**Debye temperature and mean nearest-neighbour distance across crystals that contain gallium**

This table lists the Debye temperature and mean nearest-neighbour distance of 16 crystals that contain gallium. We calculate all values with GFN1-xTB in tblite.

```
crystal      structure  elastic Debye temperature (K)  mean nearest-neighbour distance (Å)
Ga3InAs4         P-4m2                          241.7                                 2.49
Ga2InAs3          Imm2                          244.5                                 2.47
AlGa5SbAs5          Pm                          266.4                                 2.48
GaIn5P6           P3m1                          278.7                                 2.54
AlGa2As3        C222_1                          288.4                                 2.45
AlGaIn6P8           Pm                          289.8                                 2.51
Al2Ga6As7P          Cm                          293.6                                 2.44
Al2Ga4As5P        P3m1                          303.4                                 2.45
AlGa6As5N2          Cm                          312.8                                 2.25
Al3GaIn6P10         C2                          313.4                                 2.49
AlGa2In3P6          Cm                          324.3                                 2.44
Al4GaAs4P          R3m                          333.6                                 2.41
Al2GaAs2P           P1                          337.8                                 2.40
Al4Ga4As3P5         Cm                          366.6                                 2.40
Al3Ga2AsP4         R3m                          402.5                                 2.41
Al3GaP4             Pm                          442.0                                 2.40
```

As a rule, though not without exceptions, the mean nearest-neighbour distance is smaller where the Debye temperature is higher. Al3Ga2AsP4 and AlGa6As5N2 run against this tendency: Al3Ga2AsP4 has the higher Debye temperature (402.5 K against 312.8 K), yet its mean nearest-neighbour distance is larger (2.41 Å against 2.25 Å). Al3GaP4 has the highest Debye temperature in the table, at 442.0 K, and Ga3InAs4 has the lowest, at 241.7 K. For the 13 crystals that contain aluminium, the Debye temperature averages 328.8 K, compared with 255.0 K for the rest.